Computed volume per atom and density across crystals that contain oxygen

For 8 crystals that contain oxygen, the table gives the volume per atom and density. These are calculated values, obtained with PBE in the unnamed code. Unlike the other columns, the mean atomic mass comes from the formula alone and needs no calculation.

<table>
<tr><th>crystal</th><th>mean atomic mass (u)</th><th>volume per atom (Å³)</th><th>density (g/cm³)</th></tr>
<tr><td>HfO2 (P4/mmm)</td><td>70.16</td><td>11.0</td><td>10.55</td></tr>
<tr><td>PbO (Pca2_1)</td><td>111.60</td><td>23.5</td><td>7.89</td></tr>
<tr><td>MgCd5O6 (P-3m1)</td><td>56.86</td><td>12.9</td><td>7.32</td></tr>
<tr><td>Sn4Bi2O (P6/mmm)</td><td>129.83</td><td>30.9</td><td>6.99</td></tr>
<tr><td>Sn3PbO4 (P4mm)</td><td>78.42</td><td>19.6</td><td>6.65</td></tr>
<tr><td>ZnO (P4/nmm)</td><td>40.69</td><td>13.1</td><td>5.18</td></tr>
<tr><td>Al3BiO3 (P3m1)</td><td>48.27</td><td>16.5</td><td>4.85</td></tr>
<tr><td>AlO5 (I4/mmm)</td><td>17.83</td><td>8.8</td><td>3.36</td></tr>
</table>

By and large, the mean atomic mass and the density rise together here: where the mean atomic mass is higher, the density is usually higher too. Sn4Bi2O runs against this trend. Its mean atomic mass is higher than that of HfO2 (129.83 u against 70.16 u), yet its density is lower (6.99 g/cm³ against 10.55 g/cm³). Why is Sn4Bi2O less dense than HfO2 despite its heavier atoms? Its atoms occupy more space, 30.9 Å³ compared with 11.0 Å³, and density is just mean atomic mass over volume per atom. A further case is Sn3PbO4 compared with MgCd5O6: Sn3PbO4 has a higher mean atomic mass, 78.42 u against 56.86 u, but a density that is lower, 6.65 g/cm³ against 7.32 g/cm³. Although the atoms of Sn3PbO4 are heavier than those of MgCd5O6, each takes more room (19.6 Å³ against 12.9 Å³). As density is mean atomic mass divided by volume per atom, this makes Sn3PbO4 the less dense one. The density spans a range from 3.36 g/cm³ for AlO5 up to 10.55 g/cm³ for HfO2, which mark the lowest and highest values in the set.